### Calculated maximum atomic spin moment and substitution energy for bismuth-doped crystals that contain sulfur

Here we report the maximum atomic spin moment and substitution energy for 9 bismuth-doped crystals that contain sulfur, all calculated with r2SCAN+D3(BJ) using VASP 6.6.1.

```
crystal    crystal structure                      defect  max. spin moment of an atom (μB)  substitution energy (eV)
SnS2               CdI2 type  Bi-doped, cell of 27 atoms                               0.1                       1.5
VPt3S8                 P-3m1  Bi-doped, cell of 36 atoms                               1.4                       1.6
TiS3                  P2_1/m  Bi-doped, cell of 32 atoms                               0.2                       1.8
Sb2S3                   Pnma  Bi-doped, cell of 40 atoms                               0.3                       2.0
WMo3Se2S6               Pmm2  Bi-doped, cell of 24 atoms                               0.2                       2.3
SiS2                  P2_1/c  Bi-doped, cell of 36 atoms                               0.2                       2.9
HfS3                  P2_1/m  Bi-doped, cell of 32 atoms                               0.3                       4.5
W2Se3S                  P3m1  Bi-doped, cell of 24 atoms                               0.2                       5.3
MoS2                     R3m  Bi-doped, cell of 36 atoms                               0.2                       6.0
```

Bi-doped SnS2 shows the lowest substitution energy (1.5 eV), while Bi-doped MoS2 shows the highest (6.0 eV). In these data, the substitution energy does not follow the maximum atomic spin moment in any clear way.

The data set treats every defect as neutral and takes the pure elements as the source and sink of exchanged atoms.